### Calculated shear modulus and Debye temperature of crystals of space group P3

This table holds calculated shear modulus and Debye temperature for 9 crystals of space group P3. The calculations were done in UPET at the PET-MAD-S 1.6 level. These calculations say nothing about whether all of the crystals can be made, and several of them exist only on paper.

```
crystal        shear modulus (GPa)  elastic Debye temperature (K)
ZrHf2W3N6                    156.3                            509
Na3Sc3Ag6AsP5                 35.6                            322
Ta3Nb3C2N                     99.7                            409
Y6AlGaCd2S14                  34.1                            339
Ta3Nb3CN2                    101.9                            411
Zr2HfW3N6                    155.8                            530
Si6Ge2Sn3C                    49.1                            398
CsRbNa2Be2F8                   9.8                            234
Si6GeSn3C2                    59.2                            448
```

There is a tendency for the Debye temperature to be higher when the shear modulus is higher. One exception is ZrHf2W3N6. Its shear modulus is higher than that of Zr2HfW3N6 (156.3 GPa against 155.8 GPa), and still its Debye temperature, at 509 K, is lower than that of Zr2HfW3N6, at 530 K. Of the crystals in the table, Zr2HfW3N6 has the highest Debye temperature (530 K) and CsRbNa2Be2F8 the lowest (234 K). If we separate the 4 crystals that contain nitrogen from the rest, their mean Debye temperature is 465 K, against 348 K for the rest.